Using PBEsol in VASP, we computed the transverse speed of sound and linear thermal expansion coefficient at 300 K of 19 crystals that contain yttrium. The table summarizes these results. The mean atomic mass follows from the composition. It is not an output of the calculations.

\begin{tabular}{lrrr}
\hline
crystal & mean atomic mass (u) & transverse speed of sound (km/s) & linear thermal expansion at 300 K (×10⁻⁶/K) \\
\hline
YCu2Pb (Heusler) & 105.80 & 1.8 & 18.21 \\
YCu2Sn (Heusler) & 83.68 & 2.2 & 17.01 \\
YInCu2 (Heusler) & 82.70 & 2.3 & 15.74 \\
Y3InAg2 (P-3m1) & 99.55 & 1.9 & 13.92 \\
Y3Mg2Tl (P-3m1) & 86.62 & 2.3 & 13.71 \\
YScS2 (P4/mmm) & 49.50 & 3.4 & 12.65 \\
Y3Zn2Tl (P-3m1) & 100.31 & 2.2 & 11.86 \\
YPd3 (Cu3Au type) & 102.04 & 2.5 & 11.80 \\
YSc3Sb4 (Pm-3m) & 88.85 & 2.5 & 11.11 \\
Y3ScSb4 (Pm-3m) & 99.84 & 2.5 & 10.79 \\
LuY3Ni4Sb4 (P-43m) & 96.96 & 2.8 & 10.52 \\
Lu3YNi4Sb4 (P-43m) & 111.30 & 2.7 & 10.34 \\
LaY3As4 (Pm-3m) & 88.16 & 2.9 & 10.01 \\
YTi3N4 (Pm-3m) & 36.07 & 5.5 & 9.83 \\
Y2PS (P4/mmm) & 60.21 & 3.7 & 9.67 \\
Y4As3P (Pm-3m) & 76.42 & 3.2 & 9.67 \\
YNbO4 (C2/c) & 40.97 & 3.5 & 8.10 \\
YTaS4 (P2/c) & 66.35 & 2.4 & 7.77 \\
YSc3B8 (P6/mmm) & 25.85 & 6.7 & 5.83 \\
\hline
\end{tabular}

A higher transverse speed of sound usually goes with a smaller linear thermal expansion coefficient at 300 K in this set. Compare YScS2 with YTaS4. The transverse speed of sound is higher for YScS2 (3.4 km/s against 2.4 km/s). The linear thermal expansion coefficient at 300 K is larger for YScS2 (12.65 ×10⁻⁶/K against 7.77 ×10⁻⁶/K).